Calculations with PBEsol, run in VASP, provide the net spin moment per atom and work function of the 15 single layers that contain sulfur below.

| crystal | net moment per atom (μB) | work function (eV) |
|---|---|---|
| CrBiS4 | 0.337 | 6.17 |
| TiTaS4 | 0.112 | 6.01 |
| Ta2VS6 | 0.128 | 5.95 |
| Hf3VS8 | 0.083 | 5.84 |
| TaVSn2S8 | 0.113 | 5.80 |
| HfTiVS6 | 0.098 | 5.75 |
| CrNiS2Br2 | 0.458 | 5.61 |
| ZrVSe2S2 | 0.173 | 5.48 |
| HfVSe2S2 | 0.182 | 5.47 |
| ZrHfV2Se5S3 | 0.157 | 5.41 |
| TiVSe2S2 | 0.086 | 5.29 |
| Cr3S4 | 1.326 | 5.28 |
| NiPS3 | 0.352 | 5.18 |
| MnPS3 | 0.952 | 5.15 |
| ReW2MoSe4S4 | 0.057 | 3.84 |

Cr3S4 shows the largest net spin moment per atom in the table, at 1.326 μB, while ReW2MoSe4S4 shows the smallest net spin moment per atom, at 0.057 μB. In these crystals, the work function does not follow the net spin moment per atom in any clear way.